The table lists the surface energy and mean nearest-neighbour distance of 18 films with (110) faces, calculated with SevenNet-l3i5 in SevenNet.

| crystal | crystal structure | film | surface energy (J/m²) | mean nearest-neighbour distance (Å) |
|---|---|---|---|---|
| TaW3(110) | Fm-3m | 4.5 Å | 3.0 | 2.672 |
| Mn2CoSi(110) | F-43m | 4.0 Å | 2.2 | 2.386 |
| IrRu(110) | P4/mmm | 3.8 Å | 1.9 | 2.550 |
| TaAlCo2(110) | Heusler | 6.2 Å | 1.9 | 2.480 |
| AlCo(110) | CsCl type | 12.0 Å | 1.8 | 2.431 |
| VWSi4(110) | C2/m | 11.9 Å | 1.8 | 2.515 |
| Ni3Cu2(110) | I4/mmm | 5.2 Å | 1.8 | 2.458 |
| Mn3Al(110) | Fm-3m | 4.0 Å | 1.7 | 2.298 |
| GaN(110) | zinc blende | 9.5 Å | 1.7 | 1.923 |
| CrWN2(110) | I4mm | 3.9 Å | 1.6 | 1.916 |
| ZnNi(110) | P4/mmm | 5.8 Å | 1.4 | 2.484 |
| TiCo(110) | CsCl type | 6.3 Å | 1.4 | 2.506 |
| Al3NiCuPt(110) | P4mm | 6.3 Å | 1.1 | 2.529 |
| TiAu(110) | Pmma | 4.9 Å | 0.9 | 2.627 |
| BaSe(110) | rock salt | 18.9 Å | 0.5 | 3.241 |
| GaInP2(110) | I-42d | 4.0 Å | 0.5 | 2.371 |
| AlSb(110) | zinc blende | 13.1 Å | 0.5 | 2.671 |
| Pb2ClOF(110) | Cmme | 5.3 Å | 0.3 | 2.336 |

For the crystals listed, the surface energy shows no clear dependence on the mean nearest-neighbour distance. Averaged over the 3 crystals that contain tungsten, the surface energy is 2.1 J/m². For the remaining crystals the average is 1.3 J/m².